## Computed maximum gap near the Fermi level, change in volume per atom and distance to the site's neighbours of point defects in crystals that contain selenium

Listed below are 15 point defects in crystals that contain selenium. For each, the maximum gap near the Fermi level, change in volume per atom and distance to the site's neighbours were calculated with LDA, using SIESTA.

```
crystal,crystal structure,defect,max. gap near the Fermi level (eV),change in volume (%),mean distance to neighbours (Å)
Zn3TeSeS,P3m1,"I-doped, cell of 24 atoms",0.371,4.162,2.7849
Zn4SeS3,Pm,16.7% Cl,1.833,3.308,2.4570
Sc2GeSb2Se7,P-3m1,14.3% I,0.242,3.034,3.3426
ZnCd3Se4,P-43m,"In-doped, cell of 32 atoms",0.526,2.607,2.6523
W4Se5S3,Pm,25% Ta,0.378,1.127,2.4918
W2Te3Se,P3m1,"I-doped, cell of 24 atoms",0.395,-0.239,2.7681
Mg3ZnCd2Se6,Cm,5.56% P,1.379,-0.431,2.4695
W4Te3Se5,Cm,10% P,0.456,-0.718,2.3796
Li2HfPbSe4,Pmm2,"Bi-doped, cell of 32 atoms",0.523,-0.989,2.7936
GeSb2Se4,R3m,"As-doped, cell of 28 atoms",0.242,-1.048,2.9108
Cd2SeS,P3m1,"Cu-doped, −2.4% biaxial strain in the (0001) plane, cell of 36 atoms",0.635,-1.110,2.3522
NaInSe2,R-3m,14.3% Ti,0.828,-1.411,2.6126
BiSbTeSe2,R3m,14.3% As,0.227,-1.471,2.9944
W3MoTe4Se4,Pmm2,"As-doped, cell of 24 atoms",0.393,-2.170,2.5223
InSe,R3m,7.14% Ir,0.443,-4.409,2.6082
```

The maximum gap near the Fermi level mostly falls as the distance to the site's neighbours rises. Crystals with a larger distance to the site's neighbours usually show a smaller maximum gap near the Fermi level. Bi-doped Li2HfPbSe4 and W4Se5S3 with 25% Ta form an exception. The distance to the site's neighbours of Bi-doped Li2HfPbSe4 is 2.7936 Å, against 2.4918 Å for W4Se5S3 with 25% Ta. The maximum gap near the Fermi level of Bi-doped Li2HfPbSe4 is 0.523 eV, which is larger than the 0.378 eV of W4Se5S3 with 25% Ta.

NaInSe2 with 14.3% Ti is a further exception. Its distance to the site's neighbours is larger than that of W4Te3Se5 with 10% P, at 2.6126 Å against 2.3796 Å. Its maximum gap near the Fermi level is nevertheless larger, at 0.828 eV against 0.456 eV. Among the crystals, 4 contain zinc. Their mean maximum gap near the Fermi level is 1.027 eV, against 0.433 eV for the rest.